**Band gaps of crystals of space group P-4m2**

FLEUR calculations with WC gave the band gaps of the 16 crystals of space group P-4m2 set out in the table. The geometries used here come from an earlier relaxation with PBE. The column of mean atomic mass comes from the chemical formula, not from the calculations.

```json
[
  {"crystal": "ZrSiO4", "mean atomic mass (u)": 31, "band gap (eV)": 2.098},
  {"crystal": "NbAlO4", "mean atomic mass (u)": 31, "band gap (eV)": 2.182},
  {"crystal": "Si11Ge", "mean atomic mass (u)": 32, "band gap (eV)": 0.450},
  {"crystal": "Ga2PN", "mean atomic mass (u)": 46, "band gap (eV)": 0.348},
  {"crystal": "ScZnInC2", "mean atomic mass (u)": 50, "band gap (eV)": 0.168},
  {"crystal": "Li2ZnCdAs2", "mean atomic mass (u)": 57, "band gap (eV)": 0.000},
  {"crystal": "GaInP2", "mean atomic mass (u)": 62, "band gap (eV)": 0.636},
  {"crystal": "GaAlAs2", "mean atomic mass (u)": 62, "band gap (eV)": 0.735},
  {"crystal": "Mg4Te3S", "mean atomic mass (u)": 64, "band gap (eV)": 1.965},
  {"crystal": "In2AsN", "mean atomic mass (u)": 80, "band gap (eV)": 0.000},
  {"crystal": "MgCdTe2", "mean atomic mass (u)": 98, "band gap (eV)": 1.252},
  {"crystal": "Na4Tl3Ag", "mean atomic mass (u)": 102, "band gap (eV)": 0.000},
  {"crystal": "In2SbAs", "mean atomic mass (u)": 107, "band gap (eV)": 0.000},
  {"crystal": "Na4Tl3Au", "mean atomic mass (u)": 113, "band gap (eV)": 0.000},
  {"crystal": "FeNi3Pt4", "mean atomic mass (u)": 127, "band gap (eV)": 0.000},
  {"crystal": "MnCoPd3Pt3", "mean atomic mass (u)": 127, "band gap (eV)": 0.000}
]
```

There is a general tendency in the table for a larger band gap to go with a lower mean atomic mass, although it does not hold for every pair. Compare Mg4Te3S and Ga2PN. Although Mg4Te3S has the larger band gap (1.965 eV, with 0.348 eV for Ga2PN), its mean atomic mass is higher, at 64 u against 46 u.

As is usual with WC, the band gaps here are likely smaller than measured ones. Not all of these crystals need exist outside calculations. Some are purely hypothetical, and these results say nothing about whether they can be made.